### Calculated formation energy and volume per atom for crystals that contain platinum

For 12 crystals that contain platinum, the formation energy and volume per atom given here come from PET-OMAD-S calculations run in UPET 0.3.1.

| crystal | structure | formation energy (eV/atom) | volume per atom (Å³) |
|---|---|---|---|
| AuPt | Imma | 0.0554 | 15.9 |
| PtGe | I-4m2 | -0.0997 | 16.7 |
| TiPtMo6 | Pm-3 | -0.1021 | 15.4 |
| PtSe2 | Pa-3 | -0.2351 | 19.3 |
| LiGaCdPt | F-43m | -0.4982 | 15.4 |
| PdPtGe2 | Pmn2_1 | -0.5235 | 16.0 |
| PdPtSiGe | Cc | -0.6056 | 15.3 |
| PtSi | NiAs type | -0.6160 | 15.7 |
| LuPtBi | P-43m | -0.7610 | 24.9 |
| PtIrSi2 | Pmn2_1 | -0.7699 | 14.4 |
| LiTiPt2 | Heusler | -0.8122 | 14.0 |
| CaGaPt | Pnma | -0.8987 | 19.4 |

No clear link between formation energy and volume per atom appears among these crystals. The volumes per atom span 14.0 Å³ (LiTiPt2) to 24.9 Å³ (LuPtBi). A close formation energy, -0.7610 eV/atom against -0.7699 eV/atom, does not give LuPtBi and PtIrSi2 a close volume per atom, which is 24.9 Å³ against 14.4 Å³.